# Formation energy and mean nearest-neighbour distance of crystals that contain titanium

Below are calculated formation energy and mean nearest-neighbour distance for 8 crystals that contain titanium. Method: SevenNet-0+D3(BJ), program: SevenNet. One caveat: these calculations say nothing about whether every crystal here can be made, and some are known only on paper.

```
crystal             formation energy (eV/atom)  mean nearest-neighbour distance (Å)
HfTiN2Cl2 (P2_1/m)                      −1.838                                 2.18
ZrTiPb2O6 (P4/mcc)                      −2.435                                 2.13
Zr2TiPb3O9 (Pm)                         −2.467                                 2.07
CaTi2PbO6 (P4/mmm)                      −2.796                                 2.11
CaTi2PbO6 (Pmm2)                        −2.817                                 1.97
TiSiO4 (F222)                           −2.907                                 1.69
ZrHf2TiO8 (I-4)                         −3.444                                 1.98
Y4HfTi3O14 (R-3m)                       −3.487                                 2.04
```

Crystals with a larger mean nearest-neighbour distance mostly have a higher formation energy as well, though not in every case. This does not hold for Y4HfTi3O14 and CaTi2PbO6 (Pmm2), though: the mean nearest-neighbour distance of Y4HfTi3O14 is larger (2.04 Å compared with 1.97 Å), yet its formation energy is lower than that of CaTi2PbO6 (Pmm2) (−3.487 eV/atom compared with −2.817 eV/atom). Of all the crystals here, Y4HfTi3O14 has the lowest formation energy, −3.487 eV/atom, and HfTiN2Cl2 the highest, −1.838 eV/atom.